# Elastic constant C13, elastic constant C12 and elastic constant C11 of crystals of two elements

In the table below, 12 crystals of two elements are listed together with their elastic constant C13, elastic constant C12 and elastic constant C11, which were calculated with SevenNet-l3i5+D3(BJ) using SevenNet. It should be noted that the mean atomic mass is taken from the formula rather than from the calculations.

```
crystal           mean atomic mass (u)  C13 (GPa)  C12 (GPa)  C11 (GPa)
HO (P4_12_12)                        9        9.8      17.61       76.7
CO2 (P4_2/mnm)                      15        7.2       8.33        6.4
HS (P4_12_12)                       17        9.7       8.81       26.4
RbN3 (R-3m)                         32       17.7      17.69       25.5
RbN3 (P4/mmm)                       32       11.7      11.40       32.9
ZnO (P4_2/mnm)                      41      115.4     100.89      134.8
ZnS (wurtzite)                      49       47.1      60.95      115.5
Sb2S3 (R-3m)                        68       38.2      39.76       89.7
CdS (wurtzite)                      72       45.3      52.38       75.4
HfS2 (CdI2 type)                    81       15.5      33.90      137.9
Sc2Te3 (R-3m)                       95       18.9      12.74       54.4
HgF (I4/mmm)                       110       44.8      31.12       32.1
```

The elastic constant C13 ranges from 7.2 GPa for CO2 to 115.4 GPa for ZnO. Crystals with a higher elastic constant C12 mostly have a higher elastic constant C13 as well. HfS2 and Sc2Te3 run against this tendency. Although HfS2 has the higher elastic constant C12 (33.90 GPa, compared with 12.74 GPa for Sc2Te3), its elastic constant C13 of 15.5 GPa is lower than the 18.9 GPa of Sc2Te3.